# A table of maximum atomic spin moment and defect formation energy for point defects in crystals that contain silicon

For 8 point defects in crystals that contain silicon I computed the maximum atomic spin moment and defect formation energy with r2SCAN+D3(BJ)-ATM in the unnamed code. The table gives the results.

| crystal | crystal structure | defect | max. spin moment of an atom (μB) | defect formation energy (eV) |
|---|---|---|---|---|
| Si2Ge3SnN8 | Pm | N interstitial, cell of 29 atoms | 0.27 | 4.369 |
| SiGe4SnN8 | I-4 | Ge vacancy, cell of 27 atoms | 0.64 | 7.853 |
| MgZnSi2N4 | Pc | Si vacancy (site 1 of 2), cell of 31 atoms | 0.56 | 11.522 |
| SiGeSn2O8 | P2 | Sn vacancy (site 1 of 2), cell of 47 atoms | 0.69 | 12.091 |
| Zr2HfTiSi4O16 | C2 | Si vacancy (site 1 of 3), cell of 23 atoms | 0.74 | 13.846 |
| MgSiO3 | R3c | Si vacancy, cell of 39 atoms | 0.49 | 14.184 |
| SnSiO4 | C222_1 | Si vacancy, cell of 23 atoms | 1.11 | 14.248 |
| Y2Si2O7 | C2/m | Si vacancy, cell of 32 atoms | 0.95 | 16.106 |

In general, where the defect formation energy is higher, the maximum atomic spin moment tends to be larger too. An exception to this tendency: the Si vacancy in MgSiO3 has a defect formation energy of 14.184 eV, above the 7.853 eV of the Ge vacancy in SiGe4SnN8, but its maximum atomic spin moment (0.49 μB) is smaller than that of the Ge vacancy in SiGe4SnN8 (0.64 μB). The Si vacancy in Y2Si2O7 has the highest defect formation energy in the table (16.106 eV), and the N interstitial in Si2Ge3SnN8 has the lowest defect formation energy (4.369 eV). Each defect is neutral, and its energy assumes that atoms are exchanged with the pure elements.